### Calculated distance to the site's neighbours and change in volume per atom of point defects in crystals that contain indium

For 13 point defects in crystals that contain indium, we calculated the distance to the site's neighbours and change in volume per atom with PBEsol in the unnamed plane-wave code, and the results are collected in the table below.

| crystal | crystal structure | defect | mean distance to neighbours (Å) | change in volume (%) |
|---|---|---|---|---|
| InHgPSe | R3m | 14.3% Ga | 2.408 | −1.72 |
| Ga3In2As5 | R3m | Si-doped, cell of 30 atoms | 2.392 | −1.27 |
| GaInSb2 | Cm | Cd-doped, cell of 24 atoms | 2.754 | −0.88 |
| Sc3InN | Pm-3m | Ga-doped, cell of 35 atoms | 3.084 | −0.77 |
| Al2InSbAs2 | P3m1 | 11.1% Se | 2.652 | −0.76 |
| GaInTe2 | Pm | 16.7% Cd | 2.987 | −0.68 |
| GaIn7Sb7As | Cm | Se-doped, cell of 32 atoms | 2.788 | −0.23 |
| InAs | rock salt | Hg-doped, cell of 32 atoms | 2.842 | 0.02 |
| Hf3InN4 | Pm-3m | Zr-doped, cell of 64 atoms | 2.313 | 0.11 |
| MgAlInSe4 | I-4 | Ge-doped, cell of 56 atoms | 2.522 | 0.31 |
| In2SbAs | P3m1 | Bi-doped, cell of 36 atoms | 2.854 | 0.53 |
| InCuO2 | P6_3/mmc | 12.5% Sn, −3.6% biaxial strain in the (0001) plane | 2.100 | 0.58 |
| InP | wurtzite | 5.56% Sb | 2.744 | 1.77 |

The distance to the site's neighbours ranges from 2.100 Å for InCuO2 with 12.5% Sn to 3.084 Å for Ga-doped Sc3InN. The change in volume per atom and the distance to the site's neighbours do not appear to be related in any systematic way here.